## Surface energy and mean nearest-neighbour distance of films that contain tungsten

The table lists the surface energy and mean nearest-neighbour distance of 10 films that contain tungsten, calculated with PET-OMAD-S in UPET 0.3.1.

| crystal | crystal structure | film | surface energy (J/m²) | mean nearest-neighbour distance (Å) |
|---|---|---|---|---|
| Rb2WCl6(111) | Fm-3m | 11.4 Å | 0.08 | 2.5964 |
| HfWN2(11-20) | P-6m2 | 3.7 Å | 1.41 | 2.0282 |
| TiWSi4(010) | Amm2 | 8.4 Å | 2.06 | 2.5200 |
| VW3Si6Ge2(100) | C2/m | 3.9 Å | 2.06 | 2.4899 |
| W2Si3Ge(010) | Amm2 | 4.6 Å | 2.09 | 2.5271 |
| Zr3Ru2WSi3(010) | Amm2 | 5.9 Å | 2.51 | 2.5454 |
| CuW(110) | P4/mmm | 14.9 Å | 2.72 | 2.5690 |
| TaWMo3(010) | Cm | 4.5 Å | 2.98 | 2.5402 |
| NbW4(110) | I4/mmm | 9.0 Å | 3.23 | 2.6554 |
| TiWC(11-20) | P3m1 | 6.0 Å | 3.59 | 2.0492 |

The mean nearest-neighbour distance does not vary in any consistent way with the surface energy among these crystals.